Computed values for crystals that contain ruthenium: density of states near the Fermi level and maximum atomic spin moment

The table covers 13 crystals that contain ruthenium. Its columns give the density of states near the Fermi level and maximum atomic spin moment, as calculated with LDA in FLEUR MaX-R8.1. Structure relaxation was done earlier, with PBEsol. The mean atomic mass depends only on the formula. The calculations do not affect it.

```
crystal     structure  DOS within 0.2 eV of the Fermi level (states/eV per atom)  max. spin moment of an atom (μB)  mean atomic mass (u)
Mn2CoRuGe2      P-6m2                                                       0.74                              2.31                    69
RuRe        CsCl type                                                       1.86                              0.00                   144
TiTaCoRu         Pmmm                                                       1.04                              0.87                    97
Ba2CeRuO6       Fm-3m                                                       0.48                              1.08                    61
CoRu3            Imm2                                                       1.13                              0.00                    91
CoRu5           P-6m2                                                       0.94                              0.92                    94
TaFeRu2       Heusler                                                       0.84                              3.04                   110
HfRuPb2O6        I4/m                                                       0.40                              1.11                    79
GdRu2Pb2       I4/mmm                                                       1.03                              6.84                   155
Sr2RuSnO6       Fm-3m                                                       0.46                              1.20                    49
Ba2TaRuO6       Fm-3m                                                       0.40                              0.61                    65
CdFe2Ru       Heusler                                                       1.33                              2.59                    81
AlRuN2          P-4m2                                                       0.72                              0.34                    39
```

In this table, the mean atomic mass and the maximum atomic spin moment show no clear relation.